For this report, the formation energy, shear modulus and Debye temperature of 15 crystals that contain phosphorus were calculated with PET-MAD-S 1.6+D3(BJ) using UPET 0.3.1, and the results are collected in the following table. While the other values come from the calculations, the mean atomic mass is fixed by the formula of each crystal. This type of calculation does not reveal whether each of these crystals can be made, and some of them have only been proposed on paper.

```
crystal	structure	formation energy (eV/atom)	shear modulus (GPa)	mean atomic mass (u)	elastic Debye temperature (K)
SiBPN4	R3	-1.01	92.04	17.99	880.1
Al5As3P2	Imm2	-0.64	43.25	42.16	433.9
Al4As3P	P-43m	-0.62	42.16	45.46	413.8
Al2InAsP2	P3m1	-0.55	38.17	50.94	374.6
Al7Sb4P3	R3m	-0.35	33.26	54.92	342.5
Al3InSbAsP2	Pmm2	-0.45	34.74	56.80	342.0
Al3In3As2P4	Cm	-0.49	35.78	58.26	341.4
Ga3As2P	P3m1	-0.45	43.87	65.00	351.2
Nb4As3P	C2	-0.90	95.00	78.42	452.5
LiHgP	half-Heusler	-0.35	33.58	79.50	271.6
TaNbP2	Imm2	-1.11	101.20	83.95	445.3
In2SbP	R3m	-0.23	23.74	95.59	226.4
Ga6In6Sb9AsP2	P1	-0.23	27.09	97.50	238.0
In7Sb4P3	R3m	-0.22	22.82	98.84	219.2
GaIn5Sb4P2	Cm	-0.22	24.00	99.40	223.7
```

The shear modulus ranges from 22.82 GPa for In7Sb4P3, which has the lowest shear modulus, up to 101.20 GPa for TaNbP2, which has the highest shear modulus. In most cases, the crystals with a higher shear modulus are the ones whose formation energy is lower, so the two properties tend to change in opposite directions. One exception can be seen when comparing Ga3As2P with Al2InAsP2. Although Ga3As2P has the higher shear modulus (43.87 GPa against 38.17 GPa), its formation energy of -0.45 eV/atom is higher than that of Al2InAsP2, which is -0.55 eV/atom.